**Crystals that contain potassium: computed band gap and transverse speed of sound**

The following band gap and transverse speed of sound of 10 crystals that contain potassium were calculated with VASP at the r2SCAN+rVV10 level.

\begin{tabular}{lrr}
\hline
crystal & band gap (eV) & transverse speed of sound (km/s) \\
\hline
KTaO3 (cubic perovskite) & 2.59 & 4.41 \\
KCdF3 (cubic perovskite) & 3.73 & 2.44 \\
KMgF3 (cubic perovskite) & 8.37 & 4.13 \\
KNiF3 (cubic perovskite) & 2.35 & 3.37 \\
KCoF3 (cubic perovskite) & 0.00 & 2.47 \\
KTaSe3 (cubic perovskite) & 0.00 & 2.52 \\
KMnBi (P4/nmm) & 0.93 & 1.64 \\
KCdCl3 (cubic perovskite) & 2.56 & 2.23 \\
KTaS3 (cubic perovskite) & 0.00 & 3.26 \\
KNbO3 (cubic perovskite) & 1.94 & 5.20 \\
\hline
\end{tabular}

A close band gap, 2.59 eV against 2.56 eV, does not give KTaO3 and KCdCl3 a close transverse speed of sound, which is 4.41 km/s against 2.23 km/s. Sorting by band gap does not bring the transverse speeds of sound into any clear order.